For 7 crystals of three elements, the elastic constant C33, volume per atom and minimum optical phonon frequency were computed at the MEAM level with LAMMPS 22 Jul 2025. The values are given in the table.

```
crystal             C33 (GPa)  volume per atom (Å³)  min. optical phonon at Γ (cm⁻¹)
Fe2CoNi (P4/mmm)       226.47                11.557                              197
MnCoNi2 (R3m)          349.99                11.311                               58
Fe2Co3Ni5 (P4/mmm)     252.46                11.316                               88
Fe2Co2Ni (R3m)         322.25                11.339                               76
MnFeNi (I4mm)          211.01                11.774                              133
MnFe2Ni9 (P-3m1)       321.43                11.261                              133
Fe2Co7Ni (P3m1)        361.58                11.183                               46
```

The elastic constant C33 tended to fall as the minimum optical phonon frequency rose. One deviation concerned Fe2CoNi and MnFeNi. Although Fe2CoNi had the higher minimum optical phonon frequency, with 197 cm⁻¹ against 133 cm⁻¹, its elastic constant C33 (226.47 GPa) was higher than that of MnFeNi (211.01 GPa).